I ran PET-OMat-S calculations in UPET 0.3.1 for 14 films that contain boron, and the table below gives the surface energy and mean nearest-neighbour distance that came out of them.

| crystal | crystal structure | film | surface energy (J/m²) | mean nearest-neighbour distance (Å) |
|---|---|---|---|---|
| AlInB2Sb4(010) | Cm | 4.0 Å | 0.31 | 2.354 |
| Zr2BC(10-10) | R-3m | 5.8 Å | 2.87 | 2.224 |
| B3SbAs2(010) | Imm2 | 10.5 Å | 1.49 | 2.104 |
| Fe3NiB2(110) | Fmm2 | 5.4 Å | 2.54 | 2.041 |
| GaBP2(11-20) | R3m | 3.5 Å | 0.46 | 1.987 |
| VCoB2(100) | I-4m2 | 7.4 Å | 3.53 | 1.950 |
| FeNiB2(100) | Pmn2_1 | 7.7 Å | 2.79 | 1.934 |
| Mg2MnB6(001) | C2/m | 18.6 Å | 1.80 | 1.927 |
| CoNiB2(010) | Amm2 | 4.3 Å | 2.78 | 1.924 |
| Ca3BN3(110) | P4/mmm | 7.6 Å | 0.58 | 1.892 |
| MnIrB4(110) | Pmm2 | 7.3 Å | 1.77 | 1.836 |
| LuNi2B2C(100) | I4/mmm | 5.2 Å | 2.14 | 1.819 |
| InBPN(11-20) | R3m | 8.5 Å | 0.91 | 1.771 |
| GaBN2(11-20) | P3m1 | 8.6 Å | 0.40 | 1.612 |

In this set of crystals, knowing the mean nearest-neighbour distance tells you little about the surface energy. Although the mean nearest-neighbour distance of VCoB2(100) (1.950 Å) is close to that of Mg2MnB6(001) (1.927 Å), the two crystals are quite far apart in surface energy, with 3.53 J/m² against 1.80 J/m². Of all the crystals in the table, VCoB2(100) has the highest surface energy, at 3.53 J/m², while AlInB2Sb4(010) has the lowest, at 0.31 J/m². Averaged over the 3 crystals that contain nitrogen, the surface energy is 0.63 J/m², compared with 2.04 J/m² for the rest.